The table below lists the electron affinity and minimum direct gap of 9 films with (11-20) faces, all calculated with LDA in SIESTA. Before these calculations, the crystal structures had been relaxed with PBEsol.

<table>
<tr><th>crystal</th><th>crystal structure</th><th>film</th><th>electron affinity (eV)</th><th>minimum direct gap (eV)</th></tr>
<tr><td>NaLi5P2(11-20)</td><td>P3m1</td><td>8.6 Å</td><td>2.41</td><td>1.0</td></tr>
<tr><td>HfSiC2(11-20)</td><td>R3m</td><td>6.6 Å</td><td>3.10</td><td>0.8</td></tr>
<tr><td>MgZn2S3(11-20)</td><td>P3m1</td><td>5.8 Å</td><td>3.22</td><td>2.9</td></tr>
<tr><td>LiGaS2(11-20)</td><td>P3m1</td><td>3.8 Å</td><td>3.45</td><td>3.2</td></tr>
<tr><td>TiSiC2(11-20)</td><td>R3m</td><td>6.3 Å</td><td>3.53</td><td>0.8</td></tr>
<tr><td>AlGaIn2Sb4(11-20)</td><td>P3m1</td><td>11.2 Å</td><td>3.93</td><td>0.9</td></tr>
<tr><td>Zn2Cd3Se2S3(11-20)</td><td>R3m</td><td>6.1 Å</td><td>4.10</td><td>2.0</td></tr>
<tr><td>AlGaSbP(11-20)</td><td>P3m1</td><td>6.1 Å</td><td>4.75</td><td>0.7</td></tr>
<tr><td>InF3(11-20)</td><td>R-3c</td><td>10.8 Å</td><td>7.13</td><td>2.6</td></tr>
</table>

Of all the crystals in the table, InF3(11-20) has the largest electron affinity (7.13 eV) and NaLi5P2(11-20) the smallest (2.41 eV). We looked for a link between the minimum direct gap and the electron affinity, but in this table there is no clear one.